For 14 point defects in crystals that contain nitrogen I computed the change in volume per atom and distance to the site's neighbours with PBEsol in ABINIT, and the results are collected in the table below.

```
crystal   crystal structure                                           defect  change in volume (%)  mean distance to neighbours (Å)
Sc2InN3               P-3m1                                          16.7% O                  1.03                            2.379
ZrN               rock salt                                            25% P                 13.95                            2.377
ScN                  I4/mmm  12.5% Ge, −3% biaxial strain in the (001) plane                  4.68                            2.372
YScIn2N4               Pmmm                       Mg-doped, cell of 32 atoms                 -2.02                            2.334
LuSc2N3               P-3m1                                          16.7% C                  1.85                            2.326
Nb3CN2               I4/mmm                                         16.7% Ta                  0.02                            2.191
TaNbN2                P-6m2                                            25% V                 -2.21                            2.148
Al3InN4                P3m1                                          12.5% C                  0.93                            2.112
Al2InN3                P3m1                                           25% Sn                  0.47                            2.085
Ti2N               I4_1/amd                                            25% C                  1.42                            2.074
Al2GaN3                P3m1                                          16.7% C                  2.86                            2.007
Ga3PN2               P6_3mc                                            25% C                  0.60                            1.991
AlN                wurtzite                                            25% O                  3.14                            1.986
Si3N4                 I-43d                        C-doped, cell of 28 atoms                  1.22                            1.822
```

Looking at the distance to the site's neighbours, the extremes are Sc2InN3 with 16.7% O at 2.379 Å and C-doped Si3N4 at 1.822 Å. The distance to the site's neighbours does not follow the change in volume per atom in any clear way in this set.